Crystals that contain titanium: mean nearest-neighbour distance and density

What follows are the calculated mean nearest-neighbour distance and density of 11 crystals that contain titanium. The method was WC, and the program was SIESTA 5.4.2. No calculation was needed for the mean atomic mass. The chemical formula fixes it.

```
crystal,structure,mean atomic mass (u),mean nearest-neighbour distance (Å),density (g/cm³)
TiO2,P4_2/nmc,26.62,1.8959,4.6
Ti3N2O3,Cmc2_1,27.45,1.9236,4.0
TiWO4,Pmma,49.28,1.9288,7.2
Y3TiO6,P-62m,41.06,2.0478,4.0
TiWN,P3m1,81.90,2.0832,11.3
Ba2TiO4,I4/mmm,55.22,2.1994,6.1
Sc3TiN4,Pm-3m,29.85,2.2009,4.6
YTi3N4,Pm-3m,36.07,2.2014,5.6
TiAs,NiAs type,61.39,2.5934,5.8
ZrTi2NbSi4,Pmmm,49.03,2.6008,5.2
TiTaRhRu,P4mm,108.20,2.6454,12.0
```

Crystals with a higher mean atomic mass tend to have a higher density as well. Compare Y3TiO6 with TiO2. The mean atomic mass is 41.06 u for Y3TiO6 and 26.62 u for TiO2. The density is 4.0 g/cm³ for Y3TiO6 and 4.6 g/cm³ for TiO2. So Y3TiO6 has the higher mean atomic mass but the lower density.

The atoms of Y3TiO6 are heavier than those of TiO2, yet Y3TiO6 is the less dense of the two. The reason is space. Each atom in Y3TiO6 takes up 16.90 Å³, against 9.69 Å³ in TiO2. Density is mean atomic mass divided by volume per atom, so the extra room outweighs the extra mass. The tendency also breaks down for TiAs and TiWO4. With 61.39 u, TiAs has a higher mean atomic mass than TiWO4, which has 49.28 u. Even so, the density of TiAs is lower, at 5.8 g/cm³ versus 7.2 g/cm³. One might expect TiAs to be denser, since its atoms weigh more. It is not. Its atoms occupy 17.43 Å³ each, compared with 11.34 Å³ in TiWO4. That larger volume is the whole explanation.